# Calculated elastic constant C12, density and elastic constant C11 of crystals that contain bismuth

The table below lists the elastic constant C12, density and elastic constant C11 of 6 crystals that contain bismuth, as calculated with PBE+D3(BJ) in the unnamed code.

| crystal | C12 (GPa) | density (g/cm³) | C11 (GPa) |
|---|---|---|---|
| Cd2BiCl (R3m) | 47.2 | 5.690 | 35 |
| TiBiO3 (R-3) | 32.8 | 7.476 | 79 |
| Bi3Te2Se (P-3m1) | 22.3 | 8.279 | 79 |
| Bi2TeSe (P3m1) | 22.6 | 8.284 | 82 |
| BiSbSe2S (R3m) | 26.5 | 6.572 | 90 |
| Bi3SbS6 (R-3m) | 27.4 | 6.242 | 97 |

On the whole, crystals with a higher elastic constant C12 have a lower density. The tendency does not hold in every case. Compare TiBiO3 and BiSbSe2S: the former has the higher elastic constant C12 (32.8 GPa against 26.5 GPa), but its density is higher (7.476 g/cm³ against 6.572 g/cm³).